Exercise: comparing density of states near the Fermi level and work function across films with (110) faces

Using PBE as implemented in GPAW, the density of states near the Fermi level and work function were calculated for 12 films with (110) faces. The results are shown below.

| crystal | crystal structure | film | DOS within 0.2 eV of the Fermi level (states/eV per atom) | work function (eV) |
|---|---|---|---|---|
| FeN(110) | zinc blende | 10.5 Å | 0.69 | 4.96 |
| NaBi(110) | – | 7 Å, Na at the surface | 0.92 | 3.79 |
| ScRu(110) | CsCl type | 6.8 Å | 1.22 | 4.19 |
| AlNi(110) | CsCl type | 18.4 Å | 0.47 | 4.75 |
| FeCo(110) | – | 10 Å, Fe at the surface | 0.66 | 4.85 |
| AlCo(110) | CsCl type | 18.1 Å | 0.49 | 4.88 |
| ZrN(110) | rock salt | 9.8 Å | 0.37 | 2.77 |
| ScCu(110) | CsCl type | 18.5 Å | 0.84 | 3.54 |
| ScAg(110) | – | 12 Å, Sc at the surface | 1.00 | 3.61 |
| Co(110) | fcc | 3.7 Å | 1.55 | 3.14 |
| HfN(110) | rock salt | 6.4 Å | 0.43 | 3.51 |
| Al2CoNi(110) | Pmm2 | 8.7 Å | 0.88 | 4.55 |

The highest density of states near the Fermi level in the table is that of Co(110), at 1.55 states/eV per atom. At the other end stands ZrN(110), with 0.37 states/eV per atom. If we sort the crystals by work function, the density of states near the Fermi level goes up and down without a clear pattern. Averaged over the 3 crystals that contain nitrogen, the density of states near the Fermi level is 0.50 states/eV per atom, against 0.89 states/eV per atom for the remaining crystals.